The table lists density and volume per atom for 7 crystals that contain platinum, calculated with PET-OMat-S in UPET.

| crystal | density (g/cm³) | volume per atom (Å³) |
|---|---|---|
| ThPt2Ge2 (I4/mmm) | 13.1 | 19.43 |
| Mn3Fe2Pt3 (P-4m2) | 13.1 | 13.66 |
| FeNi2Pt (P-3m1) | 12.2 | 12.54 |
| Fe9CoPt2 (P4/mmm) | 10.5 | 12.60 |
| Zr2AgPt (P4/mmm) | 10.3 | 19.58 |
| Fe7CoNi5Pt (P4mm) | 9.7 | 11.45 |
| SrPt2O6 (P-31m) | 7.2 | 14.61 |

With densities of 10.5 g/cm³ and 10.3 g/cm³, Fe9CoPt2 and Zr2AgPt are almost equal in density, while their volumes per atom of 12.60 Å³ and 19.58 Å³ differ clearly. Density and volume per atom look unrelated across these entries. Mean atomic mass in u divided by volume per atom in Å³, times 1.6605, gives the density in g/cm³.